# Crystals of three elements: formation energy and mean nearest-neighbour distance

The formation energy and mean nearest-neighbour distance given here for 13 crystals of three elements are computed values. They come from MACE-MPA-0 calculations carried out with MACE 0.3.16. The column for mean atomic mass needs no calculation. The formula of each crystal determines it.

| crystal | structure | formation energy (eV/atom) | mean atomic mass (u) | mean nearest-neighbour distance (Å) |
|---|---|---|---|---|
| RbAlH4 | I-4m2 | -0.2288 | 19 | 1.8473 |
| Mg3SnO4 | Cmmm | -2.1704 | 32 | 2.1825 |
| KFe2S6 | Fd-3m | -0.2276 | 38 | 2.3657 |
| Zr2TiN3 | P-3m1 | -1.7144 | 45 | 2.2304 |
| Co2PtSi6 | Immm | -0.4687 | 53 | 2.3471 |
| FeCo2Ge | Heusler | -0.1628 | 62 | 2.4830 |
| NbVNi6 | C2/m | -0.2592 | 62 | 2.5317 |
| TiCrSe2 | P-3m1 | -0.6974 | 64 | 2.6347 |
| CoNi3Ge4 | Pm | -0.2948 | 66 | 2.3516 |
| LiLa5Si4 | Amm2 | -0.5300 | 81 | 2.7780 |
| Co3IrRu | I4mm | 0.0909 | 94 | 2.5323 |
| NbCo2Ir | P4/mmm | -0.3039 | 101 | 2.6457 |
| AlGaBi2 | Cm | 0.0376 | 129 | 2.7693 |

The mean nearest-neighbour distance of LiLa5Si4 is the largest in this set, at 2.7780 Å. At the other end, RbAlH4 has a mean nearest-neighbour distance of 1.8473 Å. Sorting by mean atomic mass roughly sorts the crystals by mean nearest-neighbour distance as well. Where the mean atomic mass is higher, the mean nearest-neighbour distance is usually larger. The trend does not hold for CoNi3Ge4 and NbVNi6. CoNi3Ge4 has a higher mean atomic mass than NbVNi6 (66 u and 62 u). Its mean nearest-neighbour distance of 2.3516 Å is still smaller than the 2.5317 Å of NbVNi6.